Results for point defects in crystals that contain titanium: distance to the site's neighbours and density of states near the Fermi level

The table lists the distance to the site's neighbours and density of states near the Fermi level of 8 point defects in crystals that contain titanium, which I calculated with r2SCAN in the unnamed code.

| crystal | crystal structure | defect | mean distance to neighbours (Å) | DOS within 0.4 eV of the Fermi level (states/eV per atom) |
|---|---|---|---|---|
| Ti3NiSi4 | Pm | 25% Ge | 2.622 | 0.480 |
| Ti3AlC | Pm-3m | Nb-doped, cell of 40 atoms | 2.157 | 0.659 |
| Hf2Ti4C3N3 | Cm | 12.5% Fe | 2.164 | 0.279 |
| TiTaSi4 | F222 | Zr-doped, cell of 36 atoms | 2.885 | 0.254 |
| Zr2HfTi2N5 | C2/m | 25% Ta | 2.210 | 0.368 |
| Ti | hcp | 3.12% Sr | 3.061 | 1.160 |
| TiReSi | P-62m | V-doped, cell of 27 atoms | 2.454 | 0.392 |
| ZrTiSi4 | Amm2 | Hf-doped, cell of 30 atoms | 2.736 | 0.248 |

Knowing the density of states near the Fermi level of a crystal here says little about its distance to the site's neighbours.